### Calculated band gap, electron affinity and ionisation energy for films with (110) faces

The table lists 13 films with (110) faces. For each, it gives the band gap, electron affinity and ionisation energy. All values were calculated with MS2 in GPAW. A separate method was used for the structures. They were relaxed with PBE first.

```
crystal       crystal structure    film  band gap (eV)  electron affinity (eV)  ionisation energy (eV)
LiZnN(110)         half-Heusler  10.4 Å           0.53                    3.23                     3.8
PbTe(110)             rock salt  11.6 Å           0.40                    4.32                     4.7
Ga2SbP(110)              Pmn2_1  10.7 Å           1.08                    3.96                     5.0
AlCuTe2(110)              I-42d  10.8 Å           1.07                    4.10                     5.2
GaAs(110)           zinc blende   4.1 Å           1.69                    3.72                     5.4
AlAs(110)           zinc blende  18.2 Å           1.28                    4.34                     5.6
GaP(110)            zinc blende   7.8 Å           1.53                    4.13                     5.7
KCl(110)              CsCl type  16.3 Å           4.83                    0.95                     5.8
AlP(110)            zinc blende   5.8 Å           0.66                    5.12                     5.8
ZrSnSe4(110)               Imma   8.2 Å           0.59                    5.49                     6.1
ZnS(110)            zinc blende   9.6 Å           2.67                    3.59                     6.3
LiGaS2(110)               I-42d  10.0 Å           3.17                    3.39                     6.6
Cs2GeF6(110)              Fm-3m  13.0 Å           6.33                    1.89                     8.2
```

Cs2GeF6(110) has the largest band gap in the table, at 6.33 eV. PbTe(110) has the smallest, at 0.40 eV. The band gap and the ionisation energy tend to rise together. A larger band gap usually comes with a higher ionisation energy. Some crystals may not follow. An exception is GaAs(110) compared with ZrSnSe4(110). Its band gap is larger: 1.69 eV versus 0.59 eV. Its ionisation energy is lower: 5.4 eV versus 6.1 eV.